Listed below are the formation energy and lattice parameter a of 15 crystals of space group Im-3. All values were calculated with MACE-MPA-0 using MACE 0.3.16.

| crystal | formation energy (eV/atom) | a (Å) |
|---|---|---|
| EuOs4Sb12 | -0.153 | 9.403 |
| CaOs4Sb12 | -0.123 | 9.386 |
| LaFe4Sb12 | -0.228 | 9.139 |
| LaFe4As12 | -0.400 | 8.331 |
| YOs4P12 | -0.591 | 8.086 |
| LaFe4P12 | -0.617 | 7.825 |
| CaCu3Sn4O12 | -1.574 | 7.765 |
| NbAl12 | -0.114 | 7.603 |
| TaAl12 | -0.083 | 7.593 |
| Ti4Zn3SnO12 | -2.442 | 7.554 |
| Al12W | -0.084 | 7.542 |
| CaCu3Os4O12 | -1.143 | 7.538 |
| Al12Mo | -0.133 | 7.532 |
| CaCu3Ru4O12 | -1.213 | 7.497 |
| MnAl12 | -0.102 | 7.425 |

Among the crystals listed, the formation energy is highest for TaAl12 at -0.083 eV/atom and lowest for Ti4Zn3SnO12 at -2.442 eV/atom. For these crystals, the formation energy shows no clear dependence on the lattice parameter a. The lattice parameter a of Ti4Zn3SnO12 (7.554 Å) is close to that of Al12W (7.542 Å), while the formation energy differs markedly: -2.442 eV/atom against -0.084 eV/atom. For the 4 crystals that contain oxygen, the formation energy averages -1.593 eV/atom. The remaining crystals average -0.239 eV/atom. Along LaFe4P12 -0.617 eV/atom, LaFe4As12 -0.400 eV/atom, LaFe4Sb12 -0.228 eV/atom, where only one element changes down a group, the formation energy increases at every step.